Using VASP with LAK, the minimum direct gaps were calculated for 10 crystals that contain oxygen, and the table below presents them side by side. Before these calculations, the crystal structures had been relaxed with a different method, namely r2SCAN+rVV10. The column for mean atomic mass stands apart from the rest, because it is determined by the formula rather than obtained from the calculations.

| crystal | structure | minimum direct gap (eV) | mean atomic mass (u) |
|---|---|---|---|
| CO2 | rutile | 7.485 | 15 |
| MoO3 | Cmcm | 1.387 | 36 |
| WMoO6 | Pm | 2.886 | 47 |
| CdSnO2 | P4mm | 1.348 | 66 |
| SnO | Pmn2_1 | 2.469 | 67 |
| HfSnO3 | R-3 | 3.570 | 69 |
| ZnPbO2 | P4mm | 1.475 | 76 |
| SiPb5O8 | P-1 | 2.718 | 85 |
| GePb5O8 | P-1 | 2.817 | 88 |
| SnPb5O8 | P-1 | 3.063 | 92 |

- CO2 stands out with a minimum direct gap of 7.485 eV, the largest in the table, while the minimum direct gap of CdSnO2, at 1.348 eV, is the smallest.
- Knowing the mean atomic mass of a crystal in this table tells us little about its minimum direct gap, since the two are not related in any evident way.
- Going down a group for one element while keeping the rest fixed, as in SiPb5O8 2.718 eV, GePb5O8 2.817 eV, SnPb5O8 3.063 eV, the minimum direct gap increases steadily.